# Computed density and mean nearest-neighbour distance of selected crystals that contain zirconium

For 12 crystals that contain zirconium, the density and mean nearest-neighbour distance given here were calculated with SevenNet-0, using SevenNet. The mean atomic mass is included for reference. It is derived from the composition, not calculated.

```
crystal     structure  density (g/cm³)  mean nearest-neighbour distance (Å)  mean atomic mass (u)
ZrHfW4          F-43m           14.915                                2.858                167.51
ZrTa2C3          Immm           11.484                                2.246                 81.53
Zr2SiGe        Pmn2_1            6.373                                2.650                 70.79
ZrRu2Pb3O9       Cmmm            8.638                                2.113                 70.60
Zr4CN2         I4/mmm            6.627                                2.293                 57.85
ZrHfO4         I4_1/a            8.015                                2.058                 55.62
ZrSnO4       I4_1/amd            5.542                                1.989                 45.66
Zr2HfTiO8         R3m            6.891                                2.145                 44.73
Zr2HfSiO8        Pmm2            6.573                                2.006                 43.08
ZrNF           P4/nmm            5.477                                2.258                 41.41
Zr2TiSnO8       I-4m2            4.990                                1.928                 39.75
Zr2NbSiO8         I-4            5.421                                1.872                 35.95
```

For most pairs of crystals in the table, the one with the larger mean nearest-neighbour distance also has the higher mean atomic mass. One departure from this pattern concerns ZrNF and ZrHfO4. The mean nearest-neighbour distance of ZrNF is larger (2.258 Å against 2.058 Å), while its mean atomic mass is lower (41.41 u against 55.62 u). Among the crystals listed, ZrHfW4 has the largest mean nearest-neighbour distance, at 2.858 Å, and Zr2NbSiO8 the smallest, at 1.872 Å.